Calculations with rev-vdW-DF2 in VASP gave the interlayer binding energy, mean nearest-neighbour distance and layer spacing shown here. The table contains 6 sheets that contain phosphorus.

\begin{tabular}{lrrrr}
\hline
crystal & form & binding energy of the two layers (J/m²) & mean nearest-neighbour distance (Å) & layer spacing (Å) \\
\hline
BP & parallel, B over B & 0.2163 & 1.853 & 4.08 \\
LuTlPI & turned 180°, Tl over Lu & 0.2185 & 2.862 & 8.60 \\
CrPCl & parallel, P over Cl & 0.2544 & 2.352 & 5.90 \\
SrPbPI & turned 180°, Pb over Sr & 0.2636 & 2.998 & 8.43 \\
Ti2PTe2 & turned 180°, Te over P & 0.3907 & 2.595 & 9.62 \\
CrPI & turned 180°, P over a hollow & 0.5364 & 2.501 & 5.94 \\
\hline
\end{tabular}

The mean nearest-neighbour distance mostly rises with the layer spacing. Crystals with a larger layer spacing usually show a larger mean nearest-neighbour distance. Against the trend, the mean nearest-neighbour distance of Ti2PTe2 is smaller than that of SrPbPI, at 2.595 Å against 2.998 Å. This holds although the layer spacing of Ti2PTe2 is larger, at 9.62 Å against 8.43 Å. Ti2PTe2 has the largest layer spacing, with 9.62 Å. BP has the smallest, with 4.08 Å.